Films that contain boron with their computed ionisation energy, mean nearest-neighbour distance and band gap

For 9 films that contain boron, the table gives the ionisation energy, mean nearest-neighbour distance and band gap. These are calculated values, obtained with PBEsol in VASP.

| crystal | crystal structure | film | ionisation energy (eV) | mean nearest-neighbour distance (Å) | band gap (eV) |
|---|---|---|---|---|---|
| Al2BN3(10-10) | – | 8 Å, B at the surface | 6.5 | 1.689 | 3.30 |
| BAsO4(100) | I-4 | 4.5 Å | 6.5 | 1.489 | 2.74 |
| AlBN2(010) | Cm | 5.3 Å | 5.1 | 1.528 | 1.97 |
| AlBAsN(11-20) | R3m | 6.5 Å | 5.0 | 1.718 | 1.10 |
| B2PN(11-20) | R3m | 5.8 Å | 5.4 | 1.573 | 1.09 |
| Al2BAs3(010) | Imm2 | 22.8 Å | 4.6 | 2.220 | 0.51 |
| Mg3BN3(110) | P4/mmm | 8.7 Å | 3.8 | 1.749 | 0.50 |
| AlB3As2P2(010) | Cm | 6.8 Å | 5.2 | 2.025 | 0.33 |
| BPC2(110) | P222_1 | 5.7 Å | 4.8 | 1.595 | 0.20 |

By and large, the ionisation energy and the band gap rise together here: where the ionisation energy is higher, the band gap is usually larger too. Compare B2PN(11-20) with AlBN2(010). The ionisation energy is 5.4 eV for B2PN(11-20) and 5.1 eV for AlBN2(010), so B2PN(11-20) has the higher ionisation energy. Even so, its band gap is smaller: 1.09 eV against 1.97 eV.

Although the ionisation energy of AlBN2(010) (5.1 eV) nearly matches that of AlB3As2P2(010) (5.2 eV), the band gap of AlBN2(010) is 1.97 eV, well away from the 0.33 eV of AlB3As2P2(010). Among these crystals, 3 contain phosphorus. Their mean band gap is 0.54 eV, while the rest have a mean band gap of 1.69 eV. Of all entries, Al2BN3(10-10) has the largest band gap (3.30 eV) and BPC2(110) has the smallest band gap (0.20 eV).